### Maximum atomic spin moment and maximum gap near the Fermi level for a set of nitrogen vacancies in crystals that contain nitrogen

Below are the maximum atomic spin moment and maximum gap near the Fermi level of 8 nitrogen vacancies in crystals that contain nitrogen. All values were calculated with HSE06@PBE, using GPAW. The crystal structures had been relaxed with PBE beforehand.

```
crystal    crystal structure                                               defect  max. spin moment of an atom (μB)  max. gap near the Fermi level (eV)
Al5GaN6                 P31m            N vacancy (site 3 of 3), cell of 35 atoms                              0.13                                 2.9
Zn2SiGeN4                 Pc            N vacancy (site 2 of 4), cell of 31 atoms                              0.14                                 1.8
MgSiN2                Pna2_1            N vacancy (site 2 of 2), cell of 31 atoms                              0.14                                 2.1
ZnSiN2                  P3m1           N vacancy (next to 1 Si), cell of 35 atoms                              0.14                                 1.2
Mg2SiGeN4                 Pc            N vacancy (site 4 of 4), cell of 31 atoms                              0.14                                 1.9
Si4SN4O                   Cm            N vacancy (site 2 of 2), cell of 29 atoms                              0.17                                 1.8
Si5GeN8                  I-4  N vacancy (next to 1 Ge and 2 Si), cell of 27 atoms                              0.17                                 1.7
AgNO3                    R3c                          N vacancy, cell of 39 atoms                              0.23                                 2.2
```

The largest maximum gap near the Fermi level belongs to the N vacancy in Al5GaN6 (2.9 eV), the smallest maximum gap near the Fermi level to the N vacancy in ZnSiN2 (1.2 eV). Between the maximum atomic spin moment and the maximum gap near the Fermi level there is no clear relation in this data.